## Defect formation energy and density of states near the Fermi level of point defects in crystals that contain germanium, calculated values

I computed the defect formation energy and density of states near the Fermi level for 17 point defects in crystals that contain germanium with PBEsol, using the unnamed code, and collect the results in the following table.

| crystal | crystal structure | defect | defect formation energy (eV) | DOS within 0.4 eV of the Fermi level (states/eV per atom) |
|---|---|---|---|---|
| Si3Ge7C4 | R3m | Ge interstitial, cell of 43 atoms | 0.957 | 0.179 |
| Zr2V2SiGe | P4mm | Ge-on-Zr antisite (5-fold site), cell of 24 atoms | 3.409 | 0.587 |
| Si2GeSnC2 | I-4m2 | Ge-on-Si antisite, cell of 30 atoms | 0.493 | 0.163 |
| LaTiGe2 | Cmcm | Ge vacancy (5-fold site), cell of 31 atoms | 3.176 | 0.771 |
| Hf2V2SiGe | P4mm | Ge-on-Si antisite, cell of 24 atoms | 0.308 | 0.460 |
| Ti8Si7Ge | C2/m | Ti vacancy (site 1 of 3), cell of 31 atoms | 1.628 | 0.637 |
| Ge9Sn | R3m | Ge vacancy (site 5 of 9), cell of 29 atoms | 2.296 | 0.232 |
| Ta2W2Si7Ge | Cm | Si vacancy (site 3 of 7), cell of 35 atoms | 2.948 | 0.315 |
| CuGeAsSe | R3m | Cu-on-As antisite, cell of 28 atoms | 1.056 | 0.251 |
| Si4GeC3 | Amm2 | Si vacancy (next to 4 C), cell of 47 atoms | 3.426 | 0.167 |
| SiGeSn2 | P3m1 | Si vacancy (next to 1 Ge and 3 Sn), cell of 31 atoms | 0.895 | 0.237 |
| SiGe3Sn2 | P3m1 | Ge interstitial, cell of 25 atoms | 2.205 | 0.188 |
| CoNiSiGe | Pmn2_1 | Si-on-Ge antisite, cell of 32 atoms | −0.544 | 0.375 |
| Hf2SiGeTe2 | P-4m2 | Si-on-Te antisite, cell of 24 atoms | 1.697 | 0.245 |
| W2MoSi4Ge2 | Fmm2 | Ge vacancy, cell of 26 atoms | 1.928 | 0.371 |
| NiPdSiGe | P2_1/m | Ge vacancy, cell of 31 atoms | 1.693 | 0.345 |
| Sr2LiGe3 | Pnnm | Ge vacancy (4-fold site), cell of 47 atoms | 1.709 | 0.288 |

Among these crystals, the density of states near the Fermi level of the Ge vacancy in LaTiGe2 is highest, at 0.771 states/eV per atom, while that of the Ge-on-Si antisite in Si2GeSnC2 is lowest, at 0.163 states/eV per atom. Sorting the crystals by density of states near the Fermi level does not bring their defect formation energy into any recognisable order.

I average the density of states near the Fermi level separately: 0.170 states/eV per atom for the 3 crystals that contain carbon, and 0.379 states/eV per atom for the rest. Nearly the same density of states near the Fermi level does not mean the same defect formation energy here: the Si-on-Ge antisite in CoNiSiGe has 0.375 states/eV per atom and −0.544 eV, the Ge vacancy in W2MoSi4Ge2 has 0.371 states/eV per atom and 1.928 eV. I treat the defects as neutral and take the pure elements as the source and sink of exchanged atoms.